## Calculated mean nearest-neighbour distance and ionisation energy of sheets that contain selenium

The table below lists the mean nearest-neighbour distance and ionisation energy of 16 sheets that contain selenium, as they were calculated with PBE in GPAW.

```
crystal        mean nearest-neighbour distance (Å)  ionisation energy (eV)
W3Te2Se4                                    2.5905                   4.877
PdPtSe2S2                                   2.3042                   5.340
Ga3TeSe2                                    2.5226                   5.601
Zr3Se4S2                                    2.6235                   5.752
Re3Te2Se2Br                                 2.5761                   5.911
As2Se2S                                     2.3460                   5.599
BiPTe2Se                                    2.8772                   5.052
Ge4TeSe2S                                   2.5315                   4.477
Sb2TeSe2                                    2.9259                   5.516
ZrHf3Te4Se4                                 2.7544                   4.805
Ge2TeSe                                     2.6103                   4.341
Zr3SeS5                                     2.5769                   6.185
WSeS                                        2.4652                   5.360
GeBiSbTe3Se                                 2.9796                   5.065
Bi4Te3Se3                                   2.9788                   5.637
Zr2Hf2Te3Se4S                               2.6938                   5.065
```

- The values of the ionisation energy spanned the range between Ge2TeSe, with 4.341 eV, and Zr3SeS5, with 6.185 eV.
- The values of the mean nearest-neighbour distance were scattered without a clear pattern when set against the ionisation energy.
- For the 3 crystals that contain germanium, the mean ionisation energy was 4.628 eV. For the rest of the table it was 5.438 eV.